# Point defects in crystals that contain nitrogen: change in volume per atom and distance to the site's neighbours

We calculate the change in volume per atom and distance to the site's neighbours of 9 point defects in crystals that contain nitrogen with CHGNet 0.3.0, using the chgnet package, and collect the results in the table below.

```
crystal     crystal structure                      defect  change in volume (%)  mean distance to neighbours (Å)
Fe8CN                   Fm-3m                    12.5% Ni                -1.150                            1.844
Ge3Sn3N8                 R-3m  Al-doped, cell of 28 atoms                -0.529                            1.940
YScN2                  P4/mmm   O-doped, cell of 32 atoms                 0.080                            2.429
Nb4CN3                   Cmmm                     8.33% B                 0.591                            2.293
Al4PN3                   P3m1                     8.33% C                 0.805                            1.943
Hf2Ti3NbN6               C2/m                     16.7% C                 1.131                            2.200
Sc4AlN5                  Immm                       20% O                 1.435                            2.278
AlGaIn2N4                  Pm  As-doped, cell of 32 atoms                 4.462                            2.482
Hf4N3                  I4/mmm                    12.5% Bi                 5.906                            2.725
```

The largest change in volume per atom belongs to Hf4N3 with 12.5% Bi, with 5.906 %. At the other end, the change in volume per atom of Fe8CN with 12.5% Ni is smallest, with -1.150 %. A larger change in volume per atom largely goes together with a larger distance to the site's neighbours, though not for every pair of crystals. Hf2Ti3NbN6 with 16.7% C departs from this trend: its change in volume per atom is larger than that of O-doped YScN2 (1.131 % against 0.080 %), yet its distance to the site's neighbours is smaller (2.200 Å against 2.429 Å).